Computed ionisation energy and surface energy of films with (100) faces

All values in the table come from r2SCAN calculations in the unnamed plane-wave code, and they cover the ionisation energy and surface energy of 14 films with (100) faces.

```
crystal         crystal structure    film  ionisation energy (eV)  surface energy (J/m²)
Cd5Se4S(100)                 Imm2   8.7 Å                   6.046                    0.4
SrO2(100)                    Cmcm   5.2 Å                   4.183                    0.4
CuAsS(100)                   Pnma  16.9 Å                   4.386                    0.5
LaTaO4(100)                 I-4m2   8.0 Å                   6.121                    0.5
BaZn2P2(100)               I4/mmm   4.0 Å                   3.583                    0.7
SiO2(100)                P4_32_12   5.0 Å                   8.937                    0.8
Zn4TeSe2S(100)              I-42m   8.5 Å                   4.694                    0.9
YSc2InN4(100)               I-4m2   4.6 Å                   3.648                    1.0
MgBi2O6(100)             P4_2/mnm   9.7 Å                   8.169                    1.1
Sc2O3(100)                   C2/m  11.3 Å                   6.795                    1.1
BaY2NiO5(100)                Immm   3.7 Å                   4.019                    1.1
TiO2(100)                    Pbcn   4.5 Å                   8.224                    1.4
HfO2(100)                P4_2/nmc   8.9 Å                   5.294                    1.7
Mg3Zn2O5(100)                C2/m  17.3 Å                   5.016                    2.9
```

A mean surface energy of 1.5 J/m² holds for the 3 crystals that contain zinc, compared with 0.9 J/m² for the others. For these crystals, the surface energy does not follow the ionisation energy in any obvious way.